## Crystals of the Cu3Au type that contain mercury: density of states near the Fermi level, Fermi velocity and volume per atom

The 8 crystals of the Cu3Au type that contain mercury in the table come with their density of states near the Fermi level, Fermi velocity and volume per atom. These are r2SCAN results from VASP 6.6.1.

| crystal | DOS within 0.2 eV of the Fermi level (states/eV per atom) | mean Fermi velocity (×10⁵ m/s) | volume per atom (Å³) |
|---|---|---|---|
| Ta3Hg | 1.2 | 3.7 | 18.29 |
| Ti3Hg | 1.2 | 2.3 | 17.53 |
| LaHg3 | 1.0 | 4.3 | 26.81 |
| HgPt3 | 1.0 | 4.0 | 16.48 |
| ZrHg3 | 0.8 | 4.0 | 21.56 |
| CaHg3 | 0.5 | 8.8 | 25.25 |
| MgHg3 | 0.3 | 11.7 | 22.45 |
| TaHg3 | 0.3 | 6.2 | 19.95 |

In this table, the density of states near the Fermi level tends to drop as the Fermi velocity rises. LaHg3 and ZrHg3 go against this tendency. LaHg3 has the higher Fermi velocity (4.3 ×10⁵ m/s against 4.0 ×10⁵ m/s), but its density of states near the Fermi level is higher (1.0 states/eV per atom against 0.8 states/eV per atom).